### Calculated densities of states near the Fermi level for crystals of space group Pm

Here we look at 13 crystals of space group Pm. Their densities of states near the Fermi level were calculated with SCAN, using VASP, and are given in the table. Before these calculations, the crystal structures had been relaxed with PBEsol. The mean atomic mass column is simply worked out from each formula.

```json
[
  {"crystal": "TiCo2IrSi4", "DOS within 0.2 eV of the Fermi level (states/eV per atom)": 0.66, "mean atomic mass (u)": 59},
  {"crystal": "Ni3PdPt2Si2", "DOS within 0.2 eV of the Fermi level (states/eV per atom)": 0.48, "mean atomic mass (u)": 91},
  {"crystal": "Ni2Pd2Si3Ge", "DOS within 0.2 eV of the Fermi level (states/eV per atom)": 0.31, "mean atomic mass (u)": 61},
  {"crystal": "Ag3Au3Sn2", "DOS within 0.2 eV of the Fermi level (states/eV per atom)": 0.28, "mean atomic mass (u)": 144},
  {"crystal": "CoNi3Si2Ge2", "DOS within 0.2 eV of the Fermi level (states/eV per atom)": 0.28, "mean atomic mass (u)": 55},
  {"crystal": "NiPt3Si3Ge", "DOS within 0.2 eV of the Fermi level (states/eV per atom)": 0.27, "mean atomic mass (u)": 100},
  {"crystal": "NiPt3Si2Ge2", "DOS within 0.2 eV of the Fermi level (states/eV per atom)": 0.26, "mean atomic mass (u)": 106},
  {"crystal": "Ni4Si3Ge", "DOS within 0.2 eV of the Fermi level (states/eV per atom)": 0.24, "mean atomic mass (u)": 49},
  {"crystal": "PdPt3Si2Ge2", "DOS within 0.2 eV of the Fermi level (states/eV per atom)": 0.23, "mean atomic mass (u)": 112},
  {"crystal": "GeSn6C", "DOS within 0.2 eV of the Fermi level (states/eV per atom)": 0.23, "mean atomic mass (u)": 100},
  {"crystal": "Pd4Si3Ge", "DOS within 0.2 eV of the Fermi level (states/eV per atom)": 0.22, "mean atomic mass (u)": 73},
  {"crystal": "Pt4Si3Ge", "DOS within 0.2 eV of the Fermi level (states/eV per atom)": 0.22, "mean atomic mass (u)": 117},
  {"crystal": "GaB2AsN4", "DOS within 0.2 eV of the Fermi level (states/eV per atom)": 0.02, "mean atomic mass (u)": 28}
]
```

The highest density of states near the Fermi level we found belongs to TiCo2IrSi4, at 0.66 states/eV per atom. The lowest belongs to GaB2AsN4, at 0.02 states/eV per atom. Comparing the density of states near the Fermi level with the mean atomic mass does not show a clear pattern for these crystals. The 10 crystals that contain silicon have a mean density of states near the Fermi level of 0.32 states/eV per atom, compared with 0.18 states/eV per atom for the others.